Calculated gap between filled and empty levels, distance to the site's neighbours and substitution energy of antimony-doped crystals that contain arsenic

The table below gives calculated gap between filled and empty levels, distance to the site's neighbours and substitution energy for 6 antimony-doped crystals that contain arsenic, obtained with PBEsol as implemented in Quantum ESPRESSO.

```
crystal      crystal structure                      defect  gap between filled and empty levels (eV)  mean distance to neighbours (Å)  substitution energy (eV)
TaAs                    I4_1md  Sb-doped, cell of 36 atoms                                     0.000                            2.701                       1.6
GaIn2As3                  P3m1  Sb-doped, cell of 36 atoms                                     0.000                            2.763                       0.5
Al3CuAs2Se2              P-4m2  Sb-doped, cell of 32 atoms                                     0.741                            2.587                       0.9
CoAsS                    P2_13  Sb-doped, cell of 24 atoms                                     0.780                            2.428                       0.6
Al4Ga2As5P                  Cm  Sb-doped, cell of 36 atoms                                     0.868                            2.588                       0.8
Ga4AsP3                  P-43m  Sb-doped, cell of 32 atoms                                     0.940                            2.556                       0.8
```

Sorting the table by gap between filled and empty levels shows that the distance to the site's neighbours is mostly smaller where the gap between filled and empty levels is larger, though not in every case. One counter-example is Sb-doped Al4Ga2As5P, whose gap between filled and empty levels of 0.868 eV is larger than the 0.741 eV of Sb-doped Al3CuAs2Se2. Even so, its distance to the site's neighbours is larger, at 2.588 Å compared with 2.587 Å.

Defect energies are given for neutral defects, with atoms exchanged with the pure elements.